Density and volume per atom across crystals of space group Cm

Listed are 10 crystals of space group Cm with their density and volume per atom, as calculated with MACE-MPA-0+D3(BJ) in MACE. Mean atomic masses are taken from the formulas, not from the calculations.

```
crystal,density (g/cm³),mean atomic mass (u),volume per atom (Å³)
Na2ZnSnSe3S,4.207,62.4,24.6
Mg3HgTe2S2,4.375,74.1,28.1
Li4Nb4S7O,4.548,40.0,14.6
MgZn2O3,4.667,33.8,12.0
Si7Sn9,4.790,79.1,27.4
AlGaIn2As4,5.077,78.3,25.6
In4Sb3As,5.624,112.4,33.2
BiSbS3,5.850,85.4,24.2
WMo3Se3S5,6.430,72.4,18.7
GeSnBi4Se8,7.210,118.5,27.3
```

A higher mean atomic mass generally goes with a higher density in this set. The trend does not hold for Si7Sn9 and WMo3Se3S5. With 79.1 u against 72.4 u, the mean atomic mass of Si7Sn9 is higher, while its density, 4.790 g/cm³ against 6.430 g/cm³, is lower. Although its atoms are heavier, Si7Sn9 is the less dense of the two because they take up more room, 27.4 Å³ per atom against 18.7 Å³ for WMo3Se3S5. A further deviation concerns Na2ZnSnSe3S and MgZn2O3. Although Na2ZnSnSe3S has the higher mean atomic mass (62.4 u, compared with 33.8 u for MgZn2O3), its density is lower, at 4.207 g/cm³ compared with 4.667 g/cm³ for MgZn2O3. The larger volume per atom of Na2ZnSnSe3S, 24.6 Å³ against 12.0 Å³ for MgZn2O3, explains why it is less dense than MgZn2O3 although its atoms are heavier. The density ranges from 4.207 g/cm³ for Na2ZnSnSe3S to 7.210 g/cm³ for GeSnBi4Se8. Of the crystals listed, 3 contain selenium. Their mean density is 5.949 g/cm³, compared with 4.990 g/cm³ for the others.